Listed here are 9 films with (111) faces with their mean nearest-neighbour distance and surface energy. All values were calculated with PET-OMat-S in UPET.

| crystal | crystal structure | film | mean nearest-neighbour distance (Å) | surface energy (J/m²) |
|---|---|---|---|---|
| Mg2Ge(111) | antifluorite | 11.0 Å | 2.741 | 0.565 |
| Ni3Pt(111) | Cu3Au type | 4.2 Å | 2.490 | 1.814 |
| PbF2(111) | fluorite | 6.8 Å | 2.449 | 0.191 |
| Au(111) | fcc | 7.1 Å | 2.938 | 0.656 |
| Ni(111) | fcc | 12.0 Å | 2.465 | 2.049 |
| NbZn3(111) | Cu3Au type | 6.8 Å | 2.710 | 1.734 |
| Cr(111) | bcc | 4.9 Å | 2.250 | 3.430 |
| Cs2SnI6(111) | Fm-3m | 13.9 Å | 3.182 | 0.024 |
| FeNi3(111) | Cu3Au type | 4.0 Å | 2.425 | 2.045 |

Across the table, surface energy and mean nearest-neighbour distance tend to move in opposite directions: where the surface energy is higher, the mean nearest-neighbour distance is mostly smaller. One case against the tendency: NbZn3(111), with a higher surface energy than PbF2(111) (1.734 J/m² against 0.191 J/m²), has a mean nearest-neighbour distance of 2.710 Å, which is larger than the 2.449 Å of PbF2(111).